**Elastic constant C12 and density computed for crystals that contain nitrogen**

What follows is a table of elastic constant C12 and density for 11 crystals that contain nitrogen, computed with PET-OMAD-S in UPET.

| crystal | structure | C12 (GPa) | density (g/cm³) |
|---|---|---|---|
| HfGeN2 | P-6m2 | 662 | 9.6 |
| AlGaIn2N4 | P3m1 | 106 | 6.0 |
| YAl3Ga2N6 | P3m1 | 109 | 4.6 |
| Sr2HN | R-3m | 26 | 4.1 |
| ScInN2 | I-42d | 116 | 5.3 |
| ScBN2 | P3m1 | 1089 | 3.5 |
| Al2GaSbN4 | P-42m | 136 | 5.0 |
| ScB3N4 | P-43m | 188 | 3.6 |
| Al2GaN3 | I-4m2 | 57 | 4.3 |
| Al3AsN2 | I-4m2 | 112 | 3.7 |
| KLi3H8N4 | I-4 | 9 | 1.2 |

The elastic constant C12 does not follow the density in any obvious way in this set. Averaged over the 3 crystals that contain scandium, the elastic constant C12 is 464 GPa. For the remaining crystals the mean is 152 GPa. Of the crystals in the table, ScBN2 has the highest elastic constant C12 (1089 GPa) and KLi3H8N4 the lowest elastic constant C12 (9 GPa).